### Crystals of space group R3m that contain phosphorus, calculated density, elastic constant C44 and volume per atom

Values of density, elastic constant C44 and volume per atom for 9 crystals of space group R3m that contain phosphorus are given below. They were calculated with MACE 0.3.16 at the MACE-MPA-0 level.

| crystal | density (g/cm³) | C44 (GPa) | volume per atom (Å³) |
|---|---|---|---|
| NaScPBr | 3.07 | 14 | 24.159 |
| RbScPBr | 3.53 | 16 | 28.410 |
| Al2In3Sb4P | 4.85 | 18 | 31.383 |
| In5P4N | 4.85 | 25 | 24.401 |
| GaIn6P7 | 4.46 | 26 | 25.932 |
| Al3GaIn3P7 | 3.64 | 31 | 23.181 |
| Al3Ga2As3P2 | 3.77 | 33 | 22.363 |
| Al2AsP | 3.03 | 35 | 21.932 |
| B7Sb3P4 | 4.58 | 57 | 14.621 |

The elastic constant C44 ranges from 14 GPa for NaScPBr to 57 GPa for B7Sb3P4. Crystals with a larger volume per atom mostly have a lower elastic constant C44. Al2In3Sb4P and NaScPBr go against this tendency. Al2In3Sb4P has the larger volume per atom of the two (31.383 Å³ against 24.159 Å³). Yet its elastic constant C44 is higher: 18 GPa against 14 GPa.

Some of these crystals exist only on paper. Calculations like these cannot show whether all of them can be made.